Below are 10 crystals of space group Imm2. The minimum direct gap and formation energy shown for them are PBE results from VASP 6.6.1.

```
crystal      minimum direct gap (eV)  formation energy (eV/atom)
HfAl2PbO6                      3.393                      -2.607
Be4CdTe4S                      2.308                      -0.441
TiAl2PbO6                      1.703                      -2.439
Zn3Cd4S7                       1.243                      -0.687
Mg2HgTe3                       1.111                      -0.628
Zn7Te2Se2S3                    0.883                      -0.644
MgZn6O7                        0.881                      -1.606
Cd3Se2S                        0.616                      -0.623
SnPb4Te4Se                     0.448                      -0.407
NaLiSi2                        0.282                       0.264
```

HfAl2PbO6 has the largest minimum direct gap here, 3.393 eV. NaLiSi2 has the smallest, 0.282 eV. Put the minimum direct gap next to the formation energy. Where the minimum direct gap is larger, the formation energy is mostly lower. Be4CdTe4S and MgZn6O7 break the pattern. The minimum direct gap of Be4CdTe4S is larger: 2.308 eV against 0.881 eV. But its formation energy is higher: -0.441 eV/atom against -1.606 eV/atom. 3 of the crystals contain oxygen. Their average minimum direct gap comes to 1.992 eV. The other crystals average 0.984 eV.